Table of volume per atom and minimum direct gap for crystals of three elements

The table below lists volume per atom and minimum direct gap for 21 crystals of three elements. All values were calculated at the LDA level with SIESTA.

```
crystal  structure  volume per atom (Å³)  minimum direct gap (eV)
Al3BN4      Cmc2_1                  8.98                    3.898
YAlO3         R-3c                  9.80                    5.122
MgZn2O3       P3m1                 11.54                    1.455
ZnSn3O4       Pmm2                 16.67                    1.647
W3MoS8         R3m                 16.81                    1.650
Mo2SeS3       P3m1                 17.65                    1.438
W2SeS3        P3m1                 17.67                    1.576
CaZn2P2      P-3m1                 17.97                    1.117
AlInS3         R32                 19.30                    1.658
Zn6SeS5       P3m1                 19.47                    1.789
AlGa3P4         Cm                 19.99                    1.389
Be2AsI        P3m1                 20.44                    2.496
NaLiSe      P4/nmm                 20.73                    2.596
MgCdSe2      P-3m1                 21.13                    0.782
MgTiSe3        R-3                 21.44                    0.583
MoTeSe      P6_3mc                 21.89                    1.278
Ge2TeS         R3m                 22.62                    0.344
In4SeS3         Pm                 22.93                    1.273
AlInAs2        R3m                 25.16                    0.669
GaInSe2       P3m1                 26.07                    0.315
Cd5Te4S        R3m                 30.52                    0.246
```

There is a tendency for the minimum direct gap to be smaller in crystals whose volume per atom is larger, with some exceptions. A counterexample is NaLiSe against MgZn2O3: its volume per atom is larger (20.73 Å³ against 11.54 Å³), but its minimum direct gap of 2.596 eV is larger than the 1.455 eV of MgZn2O3. Another case: with volume per atom values of 20.44 Å³ for Be2AsI and 17.65 Å³ for Mo2SeS3, Be2AsI has the larger volume per atom, while its minimum direct gap of 2.496 eV is larger than the value of 1.438 eV found for Mo2SeS3. The minimum direct gap ranges from 0.246 eV for Cd5Te4S to 5.122 eV for YAlO3.

The calculated densities are expected to be slightly high, since LDA usually gives slightly smaller volumes than measured.